This table gives calculated maximum zone-centre phonon frequency without LO shift, volume per atom and minimum optical phonon frequency for 9 crystals of space group P4/mmm. The method is SevenNet-0, and the program is SevenNet 0.13.0.

| crystal | max. phonon at Γ, no LO shift (cm⁻¹) | volume per atom (Å³) | min. optical phonon at Γ (cm⁻¹) |
|---|---|---|---|
| NaCa | 123 | 40.271 | 77.44 |
| Na4BrCl3 | 200 | 22.347 | -27.92 |
| ScV4N5 | 633 | 15.372 | -36.42 |
| Y2ScClO4 | 575 | 16.159 | -61.45 |
| NbSnPb2O6 | 624 | 14.051 | -100.14 |
| Nd2NiSnO6 | 768 | 12.815 | -198.14 |
| SrCaRu2O6 | 637 | 12.388 | -214.03 |
| Sc2HfPbO6 | 849 | 12.905 | -255.42 |
| LiZr2AlO6 | 809 | 13.582 | -336.46 |

Crystals with a higher minimum optical phonon frequency mostly have a lower maximum zone-centre phonon frequency without LO shift. Compare ScV4N5 with Y2ScClO4: a higher minimum optical phonon frequency for ScV4N5 (-36.42 cm⁻¹ against -61.45 cm⁻¹) comes with a higher maximum zone-centre phonon frequency without LO shift (633 cm⁻¹ against 575 cm⁻¹). Averaged over the 6 crystals that contain oxygen, the minimum optical phonon frequency is -194.27 cm⁻¹. For the remaining crystals it is 4.37 cm⁻¹. NaCa has the highest minimum optical phonon frequency in the table, 77.44 cm⁻¹, and LiZr2AlO6 has the lowest, at -336.46 cm⁻¹. In the phonon table, a negative frequency stands for an imaginary one. An imaginary frequency means the structure is not stable in this form.